The table lists the bulk modulus, Young's modulus and mean nearest-neighbour distance of 9 crystals of space group P4mm that contain oxygen. All values come from calculations with SevenNet-l3i5 in SevenNet.

| crystal | bulk modulus (GPa) | Young's modulus (GPa) | mean nearest-neighbour distance (Å) |
|---|---|---|---|
| Sr2ZrHfO6 | 145 | 171.68 | 2.20 |
| TiPbTeO2 | 68 | 58.42 | 2.24 |
| WSeO6 | 85 | 130.06 | 1.75 |
| HfTi2Pb3O9 | 57 | 66.71 | 2.04 |
| Mg2MnZnO4 | 134 | 168.62 | 2.13 |
| HfTiPb2O6 | 100 | 107.91 | 2.06 |
| WTeO6 | 161 | 271.76 | 1.91 |
| MoTeO6 | 144 | 243.82 | 1.88 |
| Ti2SnPb3O9 | 65 | 53.85 | 2.04 |

No crystal here exceeds WTeO6 in Young's modulus (271.76 GPa), and none falls below Ti2SnPb3O9 (53.85 GPa). In most pairs of crystals, the one with the higher Young's modulus also has the higher bulk modulus. WSeO6 runs against this trend. Its Young's modulus is higher than that of HfTiPb2O6 (130.06 GPa against 107.91 GPa), yet its bulk modulus is lower (85 GPa against 100 GPa).